**Films that contain lead: calculated minimum direct gap, surface energy, mean nearest-neighbour distance and electron affinity**

Using VASP with r2SCAN, minimum direct gap, surface energy, mean nearest-neighbour distance and electron affinity were calculated for 10 films that contain lead. The table gives the results.

| crystal | crystal structure | film | minimum direct gap (eV) | surface energy (J/m²) | mean nearest-neighbour distance (Å) | electron affinity (eV) |
|---|---|---|---|---|---|---|
| PbCl2(010) | Pnma | 4.5 Å | 3.757 | 0.1 | 2.7653 | 3.8 |
| Pb5Se2S3(010) | Immm | 6.1 Å | 1.875 | 0.1 | 2.7148 | 2.7 |
| Pb4TeSeS2(100) | C2/m | 14.0 Å | 1.643 | 0.4 | 2.8232 | 4.1 |
| SnPb4Te3S2(11-20) | R-3m | 8.8 Å | 1.395 | 0.2 | 2.8703 | 3.5 |
| SnPb2Te2Se(11-20) | P-3m1 | 4.4 Å | 1.382 | 0.2 | 2.8875 | 3.4 |
| SnPbTeSe(11-20) | R3m | 8.8 Å | 1.211 | 0.2 | 2.8528 | 3.6 |
| Pb4Te3S(100) | C2/m | 21.8 Å | 1.109 | 0.4 | 3.0017 | 4.2 |
| LiGaPb2O6(10-10) | P-31m | 9.3 Å | 1.081 | 1.2 | 1.9340 | 5.7 |
| Pb4Te2SeS(010) | C2/m | 11.0 Å | 0.613 | 0.4 | 2.9462 | 4.1 |
| SnPb4Se3S2(11-20) | R-3m | 6.4 Å | 0.312 | 0.5 | 2.7417 | 3.9 |

The surface energy mostly runs against the minimum direct gap here, with some exceptions. Pb4TeSeS2(100) and SnPbTeSe(11-20) go against this: Pb4TeSeS2(100) has the larger minimum direct gap (1.643 eV against 1.211 eV), yet its surface energy is higher, 0.4 J/m² against 0.2 J/m².